Calculated band gaps of crystals that contain hydrogen

For 6 crystals that contain hydrogen, the table gives the band gaps as obtained from WC calculations carried out with SIESTA 5.4.2. Before these calculations, the structures were relaxed with a different method, LDA. No calculation enters the mean atomic mass. It follows from the formula of each crystal.

```
crystal  structure  mean atomic mass (u)  band gap (eV)
BaPbH4       P-6m2                 58.09           0.00
SrPbH4       P-6m2                 49.81           0.00
CaPbH4       P-6m2                 41.88           0.00
LaH3O3      P6_3/m                 27.13           3.92
LaYH6O6        P-6                 23.56           3.94
YH3O3       P6_3/m                 19.99           4.00
```

On the whole, the mean atomic mass is lower where the band gap is larger. Taking the 3 crystals that contain lead as one group and the rest as another, the mean band gap comes to 0.00 eV and 3.95 eV. As is usual for WC, the calculated band gaps here are likely to be smaller than the measured ones.